# Table of crystals that contain oxygen with minimum direct gaps

Below are 9 crystals that contain oxygen. Their minimum direct gaps were calculated with vdW-DF-cx. The program was VASP 6.6.1. The structures used here come from an earlier relaxation with PBE. Unlike the other values, the mean atomic mass is fixed by the formula.

| crystal | mean atomic mass (u) | minimum direct gap (eV) |
|---|---|---|
| HfTiO4 (Pc) | 48.39 | 2.9 |
| In2O3 (Pbcn) | 55.53 | 0.8 |
| SiGeO4 (C222_1) | 27.45 | 4.1 |
| NaLiTa2O6 (R32) | 48.78 | 3.0 |
| Ba2TaGaO6 (P4/mmm) | 62.13 | 1.8 |
| CaTiO3 (cubic perovskite) | 27.19 | 2.3 |
| Ca2SnO4 (Pbam) | 37.55 | 2.7 |
| MgZn2Ge3O6 (P3m1) | 39.08 | 0.5 |
| LaYO3 (P3m1) | 55.16 | 4.4 |

No crystal in the table has a minimum direct gap above that of LaYO3, which is 4.4 eV. No crystal has one below that of MgZn2Ge3O6, which is 0.5 eV. For these crystals, knowing the mean atomic mass does not help to guess the minimum direct gap. In2O3 and LaYO3 have nearly the same mean atomic mass: 55.53 u and 55.16 u. Their minimum direct gaps differ clearly: 0.8 eV and 4.4 eV.